Survey of crystals of space group R3m that contain oxygen with respect to band gap, density and mean nearest-neighbour distance

The table below lists the band gap, density and mean nearest-neighbour distance of 16 crystals of space group R3m that contain oxygen, calculated with WC in SIESTA. The mean atomic mass listed in the table is not a result of the calculations but follows directly from the chemical formula.

| crystal | band gap (eV) | density (g/cm³) | mean nearest-neighbour distance (Å) | mean atomic mass (u) |
|---|---|---|---|---|
| RuPbO3 | 0.0 | 9.572 | 2.0981 | 71.25 |
| HgSnCO | 0.0 | 8.765 | 2.1045 | 86.83 |
| SnPbO3 | 0.7 | 8.806 | 2.1322 | 74.78 |
| Zn3GaInO6 | 1.1 | 6.045 | 1.9796 | 43.33 |
| KNbO3 | 1.8 | 4.652 | 2.0901 | 36.00 |
| ZnAlInO4 | 1.9 | 5.670 | 1.9533 | 38.74 |
| HfTiPb2O6 | 2.5 | 9.341 | 2.0935 | 73.68 |
| HfPbO3 | 2.8 | 10.193 | 2.1244 | 86.74 |
| PbZrO3 | 2.9 | 7.920 | 2.1248 | 69.28 |
| RbBrO3 | 3.2 | 4.191 | 1.9620 | 42.67 |
| ScZnAlO4 | 3.3 | 4.417 | 1.9318 | 28.76 |
| KClO3 | 4.5 | 2.572 | 1.7940 | 24.51 |
| RbClO3 | 4.6 | 3.338 | 1.8320 | 33.78 |
| SrHfO2F2 | 4.6 | 7.115 | 2.1675 | 56.02 |
| CsClO3 | 4.7 | 3.832 | 1.8680 | 43.27 |
| ZrSi3O8 | 4.9 | 2.079 | 1.6495 | 25.29 |

The mean nearest-neighbour distance ranges from 1.6495 Å for ZrSi3O8 to 2.1675 Å for SrHfO2F2. Crystals with a higher density tend to have a larger mean nearest-neighbour distance as well, although the relation is not strict. One departure from the trend concerns RuPbO3 and SrHfO2F2. With a density of 9.572 g/cm³, RuPbO3 lies above SrHfO2F2 at 7.115 g/cm³, but its mean nearest-neighbour distance, 2.0981 Å, is smaller than that of SrHfO2F2, 2.1675 Å. The mean nearest-neighbour distance increases monotonically in the series KClO3 1.7940 Å, RbClO3 1.8320 Å, CsClO3 1.8680 Å, where only one element varies, down a group of the periodic table. Band gaps calculated with WC are usually smaller than measured ones.